# Density, band gap and mean nearest-neighbour distance of crystals of space group I-4m2 that contain sulfur

The table lists density, band gap and mean nearest-neighbour distance for 11 crystals of space group I-4m2 that contain sulfur, calculated with PBEsol in VASP. The mean atomic mass depends only on the formula of a crystal and is therefore not part of the calculated results.

| crystal | density (g/cm³) | band gap (eV) | mean nearest-neighbour distance (Å) | mean atomic mass (u) |
|---|---|---|---|---|
| SnPbSeS | 6.941 | 0.000 | 2.913 | 109.2 |
| TlAgS2 | 7.348 | 0.000 | 2.589 | 94.1 |
| ScGeSbS4 | 4.095 | 0.000 | 2.588 | 52.5 |
| Cd7Se2S5 | 5.091 | 0.780 | 2.545 | 78.9 |
| CdHg4S5 | 7.033 | 0.000 | 2.543 | 107.5 |
| Cd3Hg2S5 | 5.946 | 0.287 | 2.533 | 89.9 |
| ZrTiS4 | 3.507 | 0.000 | 2.425 | 44.6 |
| Zn5Se2S3 | 4.715 | 1.622 | 2.360 | 58.1 |
| ZrSeSN2 | 4.887 | 0.000 | 2.105 | 46.1 |
| HfSeSN2 | 6.857 | 0.000 | 2.103 | 63.5 |
| TiSeSN2 | 4.405 | 0.000 | 2.069 | 37.4 |

The largest mean nearest-neighbour distance in the table belongs to SnPbSeS (2.913 Å), the smallest to TiSeSN2 (2.069 Å). On the whole, mean nearest-neighbour distance and mean atomic mass rise together in this table: where the mean nearest-neighbour distance is larger, the mean atomic mass is mostly higher too.

The tendency does not hold for ScGeSbS4 and Cd3Hg2S5. Although the mean nearest-neighbour distance of ScGeSbS4 is larger (2.588 Å compared with 2.533 Å), its mean atomic mass of 52.5 u is lower than the 89.9 u of Cd3Hg2S5. For TlAgS2 and ScGeSbS4, the mean nearest-neighbour distance is nearly equal (2.589 Å against 2.588 Å), whereas the mean atomic mass differs markedly (94.1 u against 52.5 u). In the series TiSeSN2 2.069 Å, ZrSeSN2 2.105 Å, HfSeSN2 2.103 Å, only one element changes, moving down a group of the periodic table, but the mean nearest-neighbour distance does not change in a single direction.